**Outward shift of the neighbours, gap between filled and empty levels and maximum shift of a host atom across point defects in crystals that contain tin**

We look at 9 point defects in crystals that contain tin. Their outward shift of the neighbours, gap between filled and empty levels and maximum shift of a host atom were calculated with PBE. The code was the unnamed code.

| crystal | crystal structure | defect | mean outward shift of neighbours (Å) | gap between filled and empty levels (eV) | max. shift of a host atom (Å) |
|---|---|---|---|---|---|
| SrCa3Hg2Sn2 | P-4m2 | Sr-on-Ca antisite (site 2 of 3), cell of 32 atoms | 0.036 | 0.1 | 0.1 |
| Cd2Sn2AsP3 | C2 | As vacancy, cell of 31 atoms | 0.012 | 0.0 | 0.4 |
| Ge5SnN8 | Pm | Sn-on-Ge antisite (site 2 of 5), cell of 28 atoms | 0.138 | 1.3 | 0.2 |
| Si3Sn | P-4m2 | Si vacancy (next to 2 Si and 2 Sn), cell of 31 atoms | -0.183 | 0.0 | 0.5 |
| Mg2SiSnN4 | I-4 | Sn-on-Si antisite, cell of 40 atoms | 0.275 | 1.9 | 0.3 |
| SiGeSn2O8 | Cmm2 | Si-on-Sn antisite (site 2 of 2), cell of 24 atoms | -0.175 | 1.0 | 0.2 |
| Si7SnC8 | Pm | C vacancy (site 6 of 8), cell of 31 atoms | 0.010 | 0.0 | 0.2 |
| Si7Ge4Sn | Cm | Sn-on-Si antisite (site 7 of 7), cell of 24 atoms | 0.149 | 0.2 | 0.2 |
| Si4SnC5 | R3m | Sn-on-Si antisite (site 3 of 4), cell of 30 atoms | 0.209 | 1.1 | 0.3 |

The outward shift of the neighbours ranges from -0.183 Å for the Si vacancy in Si3Sn to 0.275 Å for the Sn-on-Si antisite in Mg2SiSnN4. There is a tendency here. A larger outward shift of the neighbours mostly means a larger gap between filled and empty levels. The tendency does not hold for the Sr-on-Ca antisite in SrCa3Hg2Sn2 and the Si-on-Sn antisite in SiGeSn2O8. The outward shift of the neighbours is 0.036 Å for the Sr-on-Ca antisite in SrCa3Hg2Sn2 and -0.175 Å for the Si-on-Sn antisite in SiGeSn2O8. The gap between filled and empty levels is 0.1 eV for the Sr-on-Ca antisite in SrCa3Hg2Sn2 and 1.0 eV for the Si-on-Sn antisite in SiGeSn2O8, so smaller for the Sr-on-Ca antisite in SrCa3Hg2Sn2.